Calculations with LDA in SIESTA were carried out for 8 crystals that contain nitrogen. The table gives the resulting Poisson's ratio, Young's modulus and elastic constant C44.

\begin{tabular}{lrrr}
\hline
crystal & Poisson's ratio & Young's modulus (GPa) & C44 (GPa) \\
\hline
MgSiN2 (I-42d) & 0.272 & 244.35 & 171.9 \\
In3AsN2 (I-4m2) & 0.367 & 79.98 & 38.9 \\
WN (NiAs type) & 0.359 & 346.38 & 96.1 \\
Ga3AsN2 (I-4m2) & 0.298 & 159.55 & 79.2 \\
LiCdN (half-Heusler) & 0.358 & 93.02 & 17.0 \\
YN (rock salt) & 0.205 & 326.63 & 128.1 \\
NbVN2 (P-3m1) & 0.247 & 540.65 & 297.0 \\
Al2PN (P3m1) & 0.288 & 148.80 & 49.8 \\
\hline
\end{tabular}

In most cases, a crystal with a higher Young's modulus also has a higher elastic constant C44. WN and MgSiN2 run against this tendency. WN has the higher Young's modulus of the two (346.38 GPa against 244.35 GPa), yet its elastic constant C44 is lower (96.1 GPa against 171.9 GPa).